The volume per atom and bulk modulus of 11 crystals of two elements were computed at the PBE level with Quantum ESPRESSO. The table below gives the results.

| crystal | volume per atom (Å³) | bulk modulus (GPa) |
|---|---|---|
| RbF (P6_3/mmc) | 28.5 | 20 |
| TiZn (CsCl type) | 15.5 | 113 |
| AlB2 (P6/mmm) | 8.6 | 186 |
| TiO2 (P4_2/mnm) | 10.7 | 210 |
| RbF (zinc blende) | 31.0 | 17 |
| InMo (CsCl type) | 18.1 | 146 |
| LuS (zinc blende) | 26.2 | 67 |
| CaPb3 (Cu3Au type) | 30.5 | 38 |
| LaPb3 (Cu3Au type) | 30.9 | 48 |
| SnP (rock salt) | 21.8 | 75 |
| GaRu (CsCl type) | 13.9 | 202 |

TiO2 had the highest bulk modulus, at 210 GPa, and RbF (zinc blende) the lowest, at 17 GPa. Where the bulk modulus was higher, the volume per atom was usually smaller. LaPb3 and RbF (P6_3/mmc) went against this tendency. LaPb3 had the higher bulk modulus (48 GPa against 20 GPa), yet its volume per atom (30.9 Å³) was larger than that of RbF (P6_3/mmc) (28.5 Å³).